**Elastic constant C33, bulk modulus and elastic constant C13 of crystals that contain molybdenum**

The table below lists the elastic constant C33, bulk modulus and elastic constant C13 of 14 crystals that contain molybdenum, calculated with MACE-MPA-0 in MACE.

| crystal | structure | C33 (GPa) | bulk modulus (GPa) | C13 (GPa) |
|---|---|---|---|---|
| VMo3N4 | P6_3/mmc | 711.8 | 377.8 | 264.28 |
| Ta2Mo2CN3 | P3m1 | 657.8 | 355.1 | 236.77 |
| WMoB4 | P-3m1 | 597.5 | 331.1 | 209.90 |
| IrMo | R-3m | 553.5 | 300.4 | 189.36 |
| MoSO6 | P4/mmm | 493.6 | 185.6 | 26.02 |
| WMoTe2O12 | P4/mmm | 463.2 | 172.6 | 16.90 |
| TiMoC | P3m1 | 455.8 | 269.1 | 168.70 |
| HfMoCN | P-6 | 444.8 | 240.6 | 154.63 |
| HfMoC | P3m1 | 375.7 | 213.2 | 136.72 |
| NbMo2 | CdI2 type | 362.8 | 280.5 | 236.38 |
| ZrRu2Mo | P4/mmm | 281.2 | 195.9 | 161.89 |
| MoSiSn | P3_212 | 276.2 | 181.7 | 144.61 |
| MoSn2 | P6_222 | 234.8 | 95.5 | 74.35 |
| Ag2ReMoO6 | R-3 | 205.4 | 150.3 | 113.51 |

The data suggest that elastic constant C13 and bulk modulus are linked, in the sense that a higher bulk modulus is mostly found together with a higher elastic constant C13. A counterexample is provided by MoSn2 and WMoTe2O12. The former has the higher elastic constant C13, 74.35 GPa as opposed to 16.90 GPa, but the lower bulk modulus, 95.5 GPa as opposed to 172.6 GPa. Of all crystals listed, VMo3N4 shows the highest bulk modulus (377.8 GPa). At the other end of the range stands MoSn2, with 95.5 GPa.